### Computed basal-plane phonon-limited resistivity at 300 K, volume per atom and electron mean free path at 300 K for crystals that contain molybdenum

The table below lists the basal-plane phonon-limited resistivity at 300 K, volume per atom and electron mean free path at 300 K of 16 crystals that contain molybdenum. All values were calculated with PBEsol in the unnamed code.

| crystal | basal-plane phonon-limited resistivity at 300 K (μΩ cm) | volume per atom (Å³) | electron mean free path at 300 K (nm) |
|---|---|---|---|
| TaW2Mo3 (P4/mmm) | 4.48 | 15.8 | 19 |
| W2Mo (I4/mmm) | 5.49 | 15.6 | 15 |
| NbVMo2 (P4/mmm) | 4.86 | 15.2 | 13 |
| HfMoSi4 (P4/mmm) | 16.99 | 14.4 | 10 |
| Ta5Mo3 (P4/mmm) | 7.94 | 16.6 | 9 |
| V3Mo2 (R-3m) | 11.67 | 13.8 | 7 |
| TiTa2Mo3 (P4/mmm) | 11.26 | 16.0 | 6 |
| Ti2Mo3 (R-3m) | 29.76 | 15.3 | 5 |
| Rh3Mo (P-6m2) | 12.44 | 13.9 | 5 |
| Mo3B2 (P4/mbm) | 17.73 | 11.2 | 5 |
| HfMoCN (P3m1) | 27.42 | 11.0 | 5 |
| NbCu6Mo (P4/mmm) | 38.05 | 12.7 | 5 |
| Ru2WMo (P4/mmm) | 12.48 | 14.4 | 4 |
| TaMoN (R3m) | 33.08 | 12.5 | 3 |
| VMoC2 (P-3m1) | 34.06 | 9.7 | 2 |
| HfMoC (P3m1) | 103.17 | 13.8 | 2 |

The volume per atom and the basal-plane phonon-limited resistivity at 300 K tended to move in opposite directions: where the volume per atom was larger, the basal-plane phonon-limited resistivity at 300 K was usually lower. An exception to this tendency was Ti2Mo3: its volume per atom was larger than that of V3Mo2 (15.3 Å³ against 13.8 Å³), yet its basal-plane phonon-limited resistivity at 300 K was higher (29.76 μΩ cm against 11.67 μΩ cm).

The volume per atom was almost equal for Rh3Mo (13.9 Å³) and HfMoC (13.8 Å³), whereas the basal-plane phonon-limited resistivity at 300 K was 12.44 μΩ cm for the former and 103.17 μΩ cm for the latter. Among these crystals, VMoC2 had the smallest volume per atom (9.7 Å³) and Ta5Mo3 the largest (16.6 Å³). Among the crystals in the table, 3 contain carbon. Their mean volume per atom was 11.5 Å³, while that of the others was 14.4 Å³.